# Crystals that contain gallium: density, elastic constant C11 and bulk modulus

The table below lists density, elastic constant C11 and bulk modulus for 10 crystals that contain gallium, calculated with PET-OMat-S+D3(BJ) in UPET. The mean atomic mass needs no calculation. It is fixed by the formula.

| crystal | structure | density (g/cm³) | mean atomic mass (u) | C11 (GPa) | bulk modulus (GPa) |
|---|---|---|---|---|---|
| GaAlN2 | P3m1 | 4.7 | 31.18 | 366.90 | 190.0 |
| Sc2GaIn2N5 | R3m | 6.6 | 45.93 | 348.95 | 188.1 |
| Ga3In2N5 | R3m | 6.4 | 50.88 | 265.25 | 148.1 |
| Y2GaN3 | R3 | 5.2 | 48.26 | 177.97 | 125.0 |
| Al2GaSbP2 | P3m1 | 3.7 | 51.23 | 112.47 | 68.1 |
| Al2GaSb2As | P3m1 | 4.6 | 73.69 | 105.26 | 57.5 |
| GaF3 | R-3c | 4.4 | 31.68 | 88.30 | 42.5 |
| Ga4TeSe3 | P3m1 | 5.2 | 80.43 | 84.60 | 30.4 |
| GaIn3TeSeS2 | P3m1 | 5.1 | 85.61 | 70.74 | 29.4 |
| GaInTeSe | P-6m2 | 5.5 | 97.78 | 65.89 | 28.3 |

Sorted by elastic constant C11, the crystals stand in exactly the same order as sorted by bulk modulus.